Table of mean nearest-neighbour distance, band gap, formation energy and effective electron mass for crystals of space group Cmcm that contain nitrogen

I calculated mean nearest-neighbour distance, band gap, formation energy and effective electron mass for 9 crystals of space group Cmcm that contain nitrogen with rev-vdW-DF2, using VASP 6.6.1. The results are collected in the table below.

| crystal | mean nearest-neighbour distance (Å) | band gap (eV) | formation energy (eV/atom) | electron mass (mₑ) |
|---|---|---|---|---|
| GaInBN3 | 1.707 | 0.709 | -0.0924 | 0.232 |
| AuC2N3 | 1.323 | 2.122 | 0.3814 | 0.269 |
| AlInBN3 | 1.688 | 1.204 | -0.4281 | 0.307 |
| AlGaBN3 | 1.659 | 2.351 | -0.7140 | 0.381 |
| CuC2N3 | 1.298 | 2.129 | 0.2800 | 0.383 |
| YAlBN3 | 1.716 | 0.642 | -0.9702 | 0.470 |
| B3PN2 | 1.539 | 0.621 | -0.6513 | 0.484 |
| YGaBN3 | 1.746 | 0.611 | -0.6516 | 0.494 |
| GaB2N3 | 1.508 | 2.439 | -0.7618 | 0.533 |

The largest band gap in the table belongs to GaB2N3 (2.439 eV), the smallest to YGaBN3 (0.611 eV). In most cases a larger mean nearest-neighbour distance goes along with a smaller band gap.

GaInBN3 and B3PN2 are an exception. GaInBN3 has the larger mean nearest-neighbour distance (1.707 Å against 1.539 Å). Yet its band gap is larger, at 0.709 eV against 0.621 eV. Another exception concerns AlGaBN3 and AuC2N3: AlGaBN3 has the larger mean nearest-neighbour distance (1.659 Å against 1.323 Å), yet its band gap is larger than that of AuC2N3 (2.351 eV against 2.122 eV).